Computed values for films with (110) faces that contain phosphorus: ionisation energy and minimum direct gap

Calculations with PBE in PySCF give the ionisation energy and minimum direct gap for each of the 6 films with (110) faces that contain phosphorus in the table. The structures used here come from an earlier relaxation with PBEsol.

```json
[
  {"crystal": "AlP(110)", "crystal structure": "zinc blende", "film": "11.6 Å", "ionisation energy (eV)": 5.77, "minimum direct gap (eV)": 1.69},
  {"crystal": "BP(110)", "crystal structure": "–", "film": "10 Å, P at the surface", "ionisation energy (eV)": 5.60, "minimum direct gap (eV)": 1.54},
  {"crystal": "InP(110)", "crystal structure": "–", "film": "8 Å, P at the surface", "ionisation energy (eV)": 5.23, "minimum direct gap (eV)": 1.34},
  {"crystal": "In2PN(110)", "crystal structure": "–", "film": "8 Å, N at the surface", "ionisation energy (eV)": 4.83, "minimum direct gap (eV)": 0.34},
  {"crystal": "In2AsP(110)", "crystal structure": "–", "film": "8 Å, As at the surface", "ionisation energy (eV)": 4.80, "minimum direct gap (eV)": 1.17},
  {"crystal": "In2BiP(110)", "crystal structure": "–", "film": "8 Å, Bi at the surface", "ionisation energy (eV)": 3.51, "minimum direct gap (eV)": 0.23}
]
```

The minimum direct gap ranges from 0.23 eV for In2BiP(110) to 1.69 eV for AlP(110). There is a general trend in the table. When the minimum direct gap is larger, the ionisation energy is in most cases higher as well. An exception can be seen in In2AsP(110) and In2PN(110). With a minimum direct gap of 1.17 eV against 0.34 eV, In2AsP(110) has the larger minimum direct gap, and still its ionisation energy is lower: 4.80 eV against 4.83 eV for In2PN(110).